This table contains 9 crystals of space group P-6m2. For each, the Young's modulus, minimum optical phonon frequency and elastic constant C12 were calculated with MACE-MPA-0 in MACE.

```
crystal     Young's modulus (GPa)  min. optical phonon at Γ (cm⁻¹)  C12 (GPa)
Sc2GaInSe6                   35.8                          -103.70         62
KCa4AsO3                     42.1                           -47.55         59
InAg6Sn                      53.1                            54.29         54
Mn3Al3IrSn                  118.0                            21.72         67
AlCo2Ag                     136.0                            70.12        125
Ga2InCuO4                   145.1                            42.17         88
Nb4AlCdC2                   183.8                            60.54        103
VMo2N3                      442.0                            74.87        254
VW4C5                       605.6                            79.60        290
```

Crystals with a higher minimum optical phonon frequency tend to have a higher Young's modulus. InAg6Sn and Mn3Al3IrSn depart from this tendency. The minimum optical phonon frequency of InAg6Sn is higher (54.29 cm⁻¹ against 21.72 cm⁻¹), but its Young's modulus is lower (53.1 GPa against 118.0 GPa).

In the table of phonon frequencies, a negative value stands for an imaginary mode. Such a mode shows that the structure is unstable as given.